## Computed band gap and effective electron mass for a set of crystals that contain aluminium

We calculated the band gap and effective electron mass of 10 crystals that contain aluminium with revPBE in FLEUR. The results are collected in the table below. The structures used here are not relaxed with the same method. They were relaxed earlier with PBE.

| crystal | band gap (eV) | electron mass (mₑ) |
|---|---|---|
| ScAlO3 (R-3c) | 3.95 | 2.1 |
| LaYAl2O6 (R32) | 4.57 | 1.3 |
| LuAl2BiO6 (R3) | 3.05 | 0.5 |
| NaAlO2 (R-3m) | 4.89 | 0.4 |
| SrMgTaAlO6 (F-43m) | 2.08 | 0.4 |
| Al3As2P (P3m1) | 1.48 | 0.3 |
| YScAlN3 (C2/c) | 0.64 | 0.3 |
| Mg2TaAlO6 (Fm-3m) | 1.74 | 0.3 |
| AlInO3 (R3c) | 2.35 | 0.3 |
| ScAlIn2N4 (P2/m) | 0.78 | 0.1 |

The effective electron mass is largest for ScAlO3, at 2.1 mₑ, and smallest for ScAlIn2N4, at 0.1 mₑ. When the crystals are compared by band gap, those with a larger band gap mostly also have a larger effective electron mass. NaAlO2 and ScAlO3 do not follow this tendency. NaAlO2 has the larger band gap (4.89 eV against 3.95 eV), but its effective electron mass is smaller (0.4 mₑ against 2.1 mₑ).